I ran PET-MAD-S 1.6 calculations in UPET 0.3.1 for 10 crystals that contain indium, and the table collects the resulting maximum zone-centre phonon frequency without LO shift and longitudinal speed of sound.

\begin{tabular}{lrrr}
\hline
crystal & structure & max. phonon at Γ, no LO shift (cm⁻¹) & longitudinal speed of sound (km/s) \\
\hline
InBAsP & Pmm2 & 619.01 & 5.4 \\
In4As2PN & R3m & 516.20 & 4.4 \\
Ga2In4As3N3 & Cm & 513.76 & 4.8 \\
In3AsPN & P3m1 & 512.98 & 4.5 \\
AlGa2In3P6 & Cm & 417.51 & 5.4 \\
In5As2P3 & C2 & 322.41 & 4.4 \\
In3AsP2 & C222 & 315.57 & 4.4 \\
Al2InBi3 & P3m1 & 299.70 & 3.4 \\
GaIn3Sb3As & Amm2 & 205.87 & 3.7 \\
InCu3Ag2Sn2 & Pm & 197.71 & 3.5 \\
\hline
\end{tabular}

If you take only the 6 crystals that contain phosphorus, their mean longitudinal speed of sound is 4.8 km/s. For the others it is 3.9 km/s. The maximum zone-centre phonon frequency without LO shift and the longitudinal speed of sound broadly move together here. A higher maximum zone-centre phonon frequency without LO shift usually means a higher longitudinal speed of sound, though not in every case. In4As2PN goes against this. Its maximum zone-centre phonon frequency without LO shift is higher than that of AlGa2In3P6 (516.20 cm⁻¹ against 417.51 cm⁻¹), yet its longitudinal speed of sound is lower (4.4 km/s against 5.4 km/s).